Crystals of space group P6/mmm: computed mean nearest-neighbour distance and density

The table below covers 12 crystals of space group P6/mmm. Its columns give the mean nearest-neighbour distance and density. None of these values was measured. They come from MACE-MPA-0 calculations in MACE. The mean atomic mass is listed for comparison. It is worked out from the formula alone.

```
crystal     mean nearest-neighbour distance (Å)  mean atomic mass (u)  density (g/cm³)
Li3N                                      2.008                     9            1.322
La2O3                                     2.457                    65            4.725
SrGa2                                     2.834                    76            4.817
SrEuAl6Ru4                                2.659                    67            6.132
TiGa2                                     2.592                    62            6.780
YAl2Ru3                                   2.624                    74            7.341
SrZrRu6Si4                                2.533                    75            7.578
YRu3Si2                                   2.551                    75            7.602
LaFe3Sn2                                  2.764                    91            7.843
Ag2Hg                                     2.828                   139           11.773
WB2                                       1.968                    68           12.992
LaIr5                                     2.743                   183           16.686
```

SrGa2 has the largest mean nearest-neighbour distance in the table, at 2.834 Å. WB2 has the smallest mean nearest-neighbour distance, at 1.968 Å. In most cases a higher mean atomic mass goes with a larger mean nearest-neighbour distance. Take SrZrRu6Si4 and SrEuAl6Ru4. The mean atomic mass of SrZrRu6Si4 is higher, 75 u against 67 u. But its mean nearest-neighbour distance is smaller, 2.533 Å against 2.659 Å. A similar mean atomic mass does not mean a similar mean nearest-neighbour distance. SrEuAl6Ru4 and WB2 show this: 67 u and 68 u for the mean atomic mass, but 2.659 Å and 1.968 Å for the mean nearest-neighbour distance.